**Sheets that contain sulfur: energy above the bulk, layer spacing and mean nearest-neighbour distance**

This table contains 7 sheets that contain sulfur and their energy above the bulk, layer spacing and mean nearest-neighbour distance, each calculated with MACE-MPA-0+D3(BJ) in MACE.

```
crystal        form  energy above the bulk (J/m²)  layer spacing (Å)  mean nearest-neighbour distance (Å)
SnS2       5 layers                          0.38              5.716                               2.5762
InS        4 layers                          0.33              8.321                               2.5337
MoS2       5 layers                          0.60              6.102                               2.4093
AlInS3     3 layers                          0.32              8.735                               2.4134
GaS        4 layers                          0.33              7.930                               2.3423
HfS2       2 layers                          0.36              5.653                               2.5377
In4Te2SeS  2 layers                          0.28              8.799                               2.6689
```

The largest layer spacing in the table belongs to In4Te2SeS, at 8.799 Å. The smallest layer spacing belongs to HfS2, at 5.653 Å. As a rule, though with exceptions, the crystals with a higher energy above the bulk have a smaller layer spacing. The tendency does not hold for MoS2 and HfS2. The energy above the bulk of MoS2 is higher, 0.60 J/m² against 0.36 J/m², but its layer spacing, 6.102 Å, is larger than that of HfS2, 5.653 Å. The 3 crystals that contain indium have a mean layer spacing of 8.618 Å, the others one of 6.350 Å.